## Density, formation energy and mean nearest-neighbour distance of crystals of two elements

The following table gives the density, formation energy and mean nearest-neighbour distance of 12 crystals of two elements. The values are results of PET-OMat-S calculations carried out in UPET. The mean atomic mass is not a calculated result. It follows directly from the chemical formula.

| crystal | structure | density (g/cm³) | formation energy (eV/atom) | mean nearest-neighbour distance (Å) | mean atomic mass (u) |
|---|---|---|---|---|---|
| SrAl4 | I4/mmm | 2.91 | -0.2341 | 2.81 | 39 |
| V2Se5 | I4/mmm | 3.33 | -0.1906 | 2.34 | 71 |
| TiAl | CsCl type | 3.86 | -0.2690 | 2.76 | 37 |
| InSb | wurtzite | 5.38 | -0.1125 | 2.87 | 118 |
| ErSc | WC type | 6.36 | 0.0284 | 3.34 | 106 |
| VCo2 | Immm | 8.23 | -0.0697 | 2.49 | 56 |
| Ni2Ru | antifluorite | 8.29 | 0.7715 | 2.42 | 73 |
| Cu2Sn | P4/nmm | 8.42 | -0.0119 | 2.60 | 82 |
| InAg2 | P6_3/mmc | 9.23 | -0.0137 | 2.84 | 110 |
| NiPd3 | C2/c | 10.97 | 0.0227 | 2.65 | 94 |
| PdPt | R-3m | 16.28 | -0.0496 | 2.79 | 151 |
| PtRu | Pmn2_1 | 16.70 | 0.0368 | 2.66 | 148 |

Sorting the table by mean atomic mass shows the density increasing for the most part. A departure from this is found for InSb and Cu2Sn. Although the mean atomic mass of InSb is higher (118 u versus 82 u), its density is lower (5.38 g/cm³ versus 8.42 g/cm³).

The volume per atom of InSb is 36.52 Å³, while that of Cu2Sn is 16.16 Å³. This difference outweighs the heavier atoms of InSb and makes it the less dense crystal. ErSc and Ni2Ru likewise depart from the tendency. With 106 u against 73 u, ErSc has the higher mean atomic mass, but its density (6.36 g/cm³) is lower than that of Ni2Ru (8.29 g/cm³). The lower density of ErSc compared with Ni2Ru, despite its heavier atoms, is explained by the volume per atom: 27.72 Å³ for ErSc against 14.59 Å³ for Ni2Ru. Of the crystals in the table, PtRu has the highest density, at 16.70 g/cm³, and SrAl4 the lowest, at 2.91 g/cm³.